## Films with (001) faces that contain oxygen and their computed band gap and ionisation energy

The band gap and ionisation energy shown in the table for 8 films with (001) faces that contain oxygen are not measured but computed, using vdW-DF-C09 as implemented in SIESTA. Before these calculations, the crystal structures had been relaxed with a different method, namely PBE.

| crystal | crystal structure | film | band gap (eV) | ionisation energy (eV) |
|---|---|---|---|---|
| SiGeO4(001) | P2/c | 9.3 Å | 2.97 | 7.4 |
| TaNO(001) | P2_1/c | 10.3 Å | 1.78 | 6.8 |
| MgSiO3(001) | – | 7 Å, O at the surface | 3.21 | 6.7 |
| Mg3Si3S2O7(001) | – | 7 Å, S at the surface | 1.61 | 6.0 |
| HfO2(001) | rutile | 19.4 Å | 3.62 | 5.5 |
| Mg3Si3Se2O7(001) | – | 7 Å, Se at the surface | 0.96 | 5.0 |
| NaLuO2(001) | I4_1/amd | 5.0 Å | 3.11 | 4.5 |
| ZrTiO4(001) | P2_1 | 15.4 Å | 2.62 | 4.1 |

The ionisation energy ranges from 4.1 eV for ZrTiO4(001) up to 7.4 eV for SiGeO4(001), so these two crystals mark the lowest and the highest ionisation energy in the table. For this set of crystals, the band gap and the ionisation energy vary largely independently of one another. The 4 crystals that contain silicon have a mean ionisation energy of 6.3 eV, compared with 5.2 eV for the remaining ones.